Each row of the table below is one of 10 point defects in crystals that contain iron. The columns give the maximum atomic spin moment and density of states near the Fermi level, which we calculated with r2SCAN in the unnamed code.

\begin{tabular}{lrrrr}
\hline
crystal & crystal structure & defect & max. spin moment of an atom (μB) & DOS within 0.4 eV of the Fermi level (states/eV per atom) \\
\hline
Fe11Si5 & Pm-3m & 10\% Sb & 2.7 & 0.760 \\
FeGe & P2\_13 & In-doped, cell of 32 atoms & 2.4 & 0.584 \\
FeGe2 & I4/mcm & Sb-doped, cell of 24 atoms & 2.1 & 0.413 \\
Ba3FeBi2O9 & P-3m1 & O interstitial, cell of 31 atoms & 3.8 & 0.084 \\
Fe6Si & R-3m & close pair of Ru dopants, cell of 28 atoms & 2.8 & 0.603 \\
Fe & fcc & Ag-doped, cell of 27 atoms & 3.0 & 0.866 \\
Fe9CoPt2 & P2/m & Pt vacancy, cell of 23 atoms & 3.1 & 0.504 \\
ScFeGe & P-62m & Cr-doped, cell of 27 atoms & 2.9 & 0.528 \\
Fe6Ge2B & P-62m & Pb-doped, cell of 27 atoms & 2.6 & 0.471 \\
ThFe3 & R-3m & 11.1\% Hf & 2.8 & 0.846 \\
\hline
\end{tabular}

Of all the crystals, Ag-doped Fe had the highest density of states near the Fermi level (0.866 states/eV per atom), while the O interstitial in Ba3FeBi2O9 had the lowest (0.084 states/eV per atom). We looked for a trend between the density of states near the Fermi level and the maximum atomic spin moment and did not find one in this table.